# Calculated outward shift of the neighbours and maximum shift of a host atom of point defects in crystals that contain barium

The following table contains calculated values of the outward shift of the neighbours and maximum shift of a host atom for 12 point defects in crystals that contain barium. The calculations were performed in SevenNet with SevenNet-0.

```
crystal         crystal structure                                      defect  mean outward shift of neighbours (Å)  max. shift of a host atom (Å)
Ba2As2Se5                    P2_1  As vacancy (site 1 of 4), cell of 35 atoms                                  0.31                            0.9
Ba4FeNiO8                      Pc   O vacancy (site 4 of 8), cell of 27 atoms                                  0.35                            0.7
BaCuF4                     Cmc2_1   F vacancy (site 1 of 4), cell of 23 atoms                                 -0.10                            0.5
Ba2ZrSnO6                  P4/mmm  O vacancy (next to 2 Sn), cell of 29 atoms                                 -0.06                            0.3
BaPbS2O8                   Pmc2_1   S vacancy (site 2 of 2), cell of 23 atoms                                 -0.43                            2.0
BaLiH3           cubic perovskite                Li vacancy, cell of 39 atoms                                  0.15                            0.2
Ba2ZrHfO6                  P4/mmm  O vacancy (next to 2 Zr), cell of 29 atoms                                 -0.01                            0.1
Ba3Hf2TiO9                  P-3m1  Ba vacancy (site 2 of 2), cell of 29 atoms                                  0.04                            0.2
Ba3Na2SrLi2H12              P-4m2         Li-on-Na antisite, cell of 40 atoms                                 -0.12                            0.1
Ba2SrTi3O9                   P4mm   O vacancy (site 4 of 6), cell of 29 atoms                                  0.37                            0.4
BaPbSeS                       R3m                Pb vacancy, cell of 27 atoms                                  0.17                            0.2
Ba2NiMoO6                   Fm-3m                Ba vacancy, cell of 29 atoms                                  0.05                            0.1
```

The outward shift of the neighbours and the maximum shift of a host atom of these crystals do not appear to be related in any clear way.